This page gives calculated minimum direct gaps for 12 crystals that contain oxygen. The calculations were done in VASP 6.6.1 at the DD-RSH-CAM level. Before these calculations, all structures were relaxed with HSE06. The mean atomic mass is simply derived from the formula, so it does not depend on the calculations.

<table>
<tr><th>crystal</th><th>structure</th><th>mean atomic mass (u)</th><th>minimum direct gap (eV)</th></tr>
<tr><td>TiGeO4</td><td>I-4m2</td><td>30.75</td><td>5.6</td></tr>
<tr><td>SrZrO3</td><td>R-3c</td><td>45.37</td><td>6.6</td></tr>
<tr><td>CaSiO3</td><td>cubic perovskite</td><td>23.23</td><td>8.4</td></tr>
<tr><td>Ca2GeO4</td><td>I4/mmm</td><td>30.97</td><td>7.1</td></tr>
<tr><td>MgSiO3</td><td>R-3</td><td>20.08</td><td>10.4</td></tr>
<tr><td>TiO2</td><td>Fd-3m</td><td>26.62</td><td>7.6</td></tr>
<tr><td>SrPb3O4</td><td>I4mm</td><td>96.65</td><td>3.8</td></tr>
<tr><td>Li3TaO4</td><td>I-43m</td><td>33.22</td><td>7.6</td></tr>
<tr><td>SrBi2O6</td><td>P-31m</td><td>66.84</td><td>4.2</td></tr>
<tr><td>LiNbO3</td><td>P4mm</td><td>29.57</td><td>5.4</td></tr>
<tr><td>Ba2YTaO6</td><td>C2/m</td><td>64.05</td><td>6.3</td></tr>
<tr><td>LuGaO3</td><td>cubic perovskite</td><td>58.54</td><td>6.4</td></tr>
</table>

- Of all crystals in the table, MgSiO3 has the largest minimum direct gap (10.4 eV) and SrPb3O4 the smallest minimum direct gap (3.8 eV).
- There is a rough trend that the minimum direct gap is smaller where the mean atomic mass is higher.
- SrZrO3 and LiNbO3 go the other way. Although the mean atomic mass of SrZrO3 (45.37 u) is higher than that of LiNbO3 (29.57 u), the minimum direct gap of SrZrO3 (6.6 eV) is larger than that of LiNbO3 (5.4 eV).
- If we split the table, the 3 crystals that contain strontium average 4.9 eV in minimum direct gap, and the remaining ones 7.2 eV.